Table of density and shear modulus for crystals that contain phosphorus

I calculated density and shear modulus for 8 crystals that contain phosphorus with GFN1-xTB, using tblite 0.8.0. The results are collected in the table below.

```json
[
  {"crystal": "GaIn4AsP4 (Imm2)", "density (g/cm³)": 4.692, "shear modulus (GPa)": 24.49},
  {"crystal": "Al2Ga2InAs4P (Cm)", "density (g/cm³)": 4.613, "shear modulus (GPa)": 27.20},
  {"crystal": "AlGa7SbAs5P2 (Pm)", "density (g/cm³)": 4.657, "shear modulus (GPa)": 29.95},
  {"crystal": "Ga4In2As3P3 (Cm)", "density (g/cm³)": 4.811, "shear modulus (GPa)": 31.01},
  {"crystal": "Al2Ga3As4P (Cm)", "density (g/cm³)": 4.334, "shear modulus (GPa)": 31.08},
  {"crystal": "Al2Ga2As3P (Fmm2)", "density (g/cm³)": 4.148, "shear modulus (GPa)": 31.48},
  {"crystal": "Al2AsP (Pmn2_1)", "density (g/cm³)": 3.093, "shear modulus (GPa)": 33.41},
  {"crystal": "Al3AsP2 (Cmc2_1)", "density (g/cm³)": 2.815, "shear modulus (GPa)": 34.86}
]
```

The highest shear modulus in the table belongs to Al3AsP2 (34.86 GPa), the lowest to GaIn4AsP4 (24.49 GPa). On the whole, a higher shear modulus goes with a lower density in this table. This does not hold for Ga4In2As3P3 and Al2Ga2InAs4P. Although Ga4In2As3P3 has the higher shear modulus (31.01 GPa against 27.20 GPa), its density of 4.811 g/cm³ is higher than that of Al2Ga2InAs4P, 4.613 g/cm³. The 3 crystals that contain indium have a mean shear modulus of 27.57 GPa. The others have a mean of 32.16 GPa.